Below are 17 point defects in crystals that contain chromium. For each one the table gives the change in volume per atom, distance to the site's neighbours and substitution energy, as calculated with PBE in VASP.

```
crystal	crystal structure	defect	change in volume (%)	mean distance to neighbours (Å)	substitution energy (eV)
Sr3CrN3	P6_3/m	Ni-doped, cell of 28 atoms	-1.3	1.8850	2.502
Cr2Al	I4/mmm	Si-doped, cell of 27 atoms	-1.1	2.7043	-0.372
Cr2MoSi6	C222	V-doped, cell of 36 atoms	-0.7	2.5351	-0.214
ZnCr2S4	spinel	Ga-doped, cell of 28 atoms	-0.4	2.3534	0.528
CrSi2	P6_422	P-doped, cell of 27 atoms	0.0	2.5023	0.841
NaCrSe2	R-3m	V-doped, cell of 28 atoms	0.2	2.5940	-0.077
TaCrO4	Cmmm	Sn-doped, −3% biaxial strain in the (001) plane, cell of 24 atoms	0.3	2.0646	4.371
Cr4AlCuS8	F-43m	Br-doped, cell of 28 atoms	1.0	2.5784	0.786
NbCrN	P4/nmm	Mo-doped, cell of 24 atoms	1.5	2.1326	0.067
CrInH2O4	Pm	Sn-doped, cell of 32 atoms	1.5	2.2392	1.249
NbCr2	cubic Laves	Mo-doped, cell of 24 atoms	1.5	2.5240	0.337
ZnCr2O4	I4_1/amd	F-doped, cell of 28 atoms	1.7	2.1716	1.165
MnCr2S4	spinel	In-doped, cell of 28 atoms	1.9	2.4888	0.626
TiCrO4	Cmmm	In-doped, cell of 24 atoms	2.8	2.1417	5.722
CrF3	R-3c	S-doped, cell of 32 atoms	3.0	2.1634	4.349
NaCrO2	C2/m	Sr-doped, cell of 32 atoms	3.5	2.4299	0.677
Cr2CuSe4	spinel	In-doped, cell of 28 atoms	4.1	2.5931	-0.380
```

At the top end of the distance to the site's neighbours range sits Si-doped Cr2Al with 2.7043 Å, and at the bottom end sits Ni-doped Sr3CrN3 with 1.8850 Å. In most cases, the crystals with a higher substitution energy show a smaller distance to the site's neighbours. Exceptions exist. For P-doped CrSi2, the substitution energy is 0.841 eV and the distance to the site's neighbours 2.5023 Å, for Mo-doped NbCrN they are 0.067 eV and 2.1326 Å, so the substitution energy of P-doped CrSi2 is higher while its distance to the site's neighbours is larger. Splitting the table, the 5 entries that contain oxygen come out at a mean distance to the site's neighbours of 2.2094 Å, compared with 2.4212 Å for the remainder. Every defect is neutral. The energies count atoms as exchanged with the pure elements.